**Crystals of two elements: effective electron mass, effective hole mass and band gap**

We consider 6 crystals of two elements. Their effective electron mass, effective hole mass and band gap, given in the table, are results of PBEsol+SOC calculations carried out in Elk 10.4.9. The geometries were not optimized anew: they had been relaxed beforehand with PBEsol. The mean atomic mass is given for reference. It is determined by the formula rather than by the calculations.

| crystal | structure | electron mass (mₑ) | hole mass (mₑ) | band gap (eV) | mean atomic mass (u) |
|---|---|---|---|---|---|
| SiC | zinc blende | 0.29 | 0.49 | 1.240 | 20 |
| NaCl | rock salt | 0.39 | 1.25 | 4.979 | 29 |
| Li2Se | antifluorite | 0.37 | 0.54 | 2.689 | 31 |
| NaBr | rock salt | 0.31 | 0.91 | 3.910 | 51 |
| SnC | zinc blende | 0.08 | 0.18 | 0.761 | 65 |
| NaI | rock salt | 0.25 | 0.65 | 3.265 | 75 |

Among these crystals, NaCl has the largest effective electron mass and SnC the smallest. A larger effective electron mass is generally accompanied by a larger band gap in this table. The tendency does not hold in every case. Compare SiC and NaI: the former has the larger effective electron mass (0.29 mₑ against 0.25 mₑ), but its band gap is smaller (1.240 eV against 3.265 eV). The series NaCl 0.39 mₑ, NaBr 0.31 mₑ, NaI 0.25 mₑ differs only in one element, taken from successive rows of the same group. Along it, the effective electron mass decreases throughout.